Crystals that contain silicon, calculated volume per atom, maximum zone-centre phonon frequency without LO shift, transverse speed of sound and Poisson's ratio

This table holds calculated volume per atom, maximum zone-centre phonon frequency without LO shift, transverse speed of sound and Poisson's ratio for 11 crystals that contain silicon. The calculations used PET-MAD-S 1.6 and were run in UPET.

```
crystal       structure  volume per atom (Å³)  max. phonon at Γ, no LO shift (cm⁻¹)  transverse speed of sound (km/s)  Poisson's ratio
ZnSiSbAs     I2_12_12_1                  24.4                                359.48                             2.728             0.24
Ti4AlSi3         I4/mmm                  14.7                                402.77                             2.996             0.36
ZnSiAsP             R3m                  20.4                                457.61                             3.095             0.27
TiNbSi2            Pmmm                  15.1                                399.19                             3.258             0.32
Si7Ge4Sn             Cm                  22.1                                479.94                             3.443             0.25
SiGe               Pmma                  21.4                                481.09                             3.502             0.24
Ti3NbSi2Ge2          Pm                  15.7                                420.69                             3.534             0.25
TiW2MoSi5            Cm                  13.9                                415.49                             3.810             0.24
CoSi              P2_13                  10.5                                439.84                             4.175             0.26
NbSiC2              R3m                  12.2                                762.30                             4.463             0.29
Si4SnC5            P3m1                  11.5                                935.32                             5.950             0.20
```

The transverse speed of sound ranges from 2.728 km/s for ZnSiSbAs to 5.950 km/s for Si4SnC5. A higher transverse speed of sound tends to go with a smaller volume per atom. This is a tendency, not a strict rule.

The tendency does not hold for SiGe and Ti4AlSi3. Here SiGe has the higher transverse speed of sound, 3.502 km/s against 2.996 km/s, but a larger volume per atom, 21.4 Å³ against 14.7 Å³. SiGe and Ti3NbSi2Ge2 are close in transverse speed of sound (3.502 km/s, 3.534 km/s) but not in volume per atom (21.4 Å³, 15.7 Å³).